Listed below are the elastic constant C12 and formation energy of 16 crystals with the Heusler structure, as calculated using r2SCAN and the VASP 6.6.1 code.

| crystal | C12 (GPa) | formation energy (eV/atom) |
|---|---|---|
| AlFe2W | 257.62 | -0.03 |
| TiNbRu2 | 192.43 | -0.54 |
| AlCu2Ru | 192.22 | -0.04 |
| FeRu2Sn | 170.88 | -0.10 |
| FeCo2Ge | 166.26 | -0.23 |
| MnCo2Ge | 164.26 | -0.31 |
| Ni2AgGe | 163.82 | 0.04 |
| TiRu2Sn | 146.06 | -0.65 |
| NbAlFe2 | 131.36 | -0.21 |
| MgGaNi2 | 129.75 | -0.33 |
| V2FeMo | 127.93 | -0.04 |
| ZrAlCu2 | 116.10 | -0.39 |
| ZrFe2Sn | 109.65 | -0.04 |
| CaCdPd2 | 90.03 | -0.57 |
| MgAlAg2 | 81.81 | -0.17 |
| MgCdAg2 | 76.92 | -0.15 |

We find no systematic dependence of the formation energy on the elastic constant C12 among these crystals. The elastic constant C12 of MnCo2Ge (164.26 GPa) is close to that of Ni2AgGe (163.82 GPa), whereas the formation energy is clearly different, -0.31 eV/atom against 0.04 eV/atom. The elastic constant C12 ranges from 76.92 GPa for MgCdAg2 to 257.62 GPa for AlFe2W. Those 3 crystals that contain magnesium show a mean elastic constant C12 of 96.16 GPa, whereas the others show 156.05 GPa.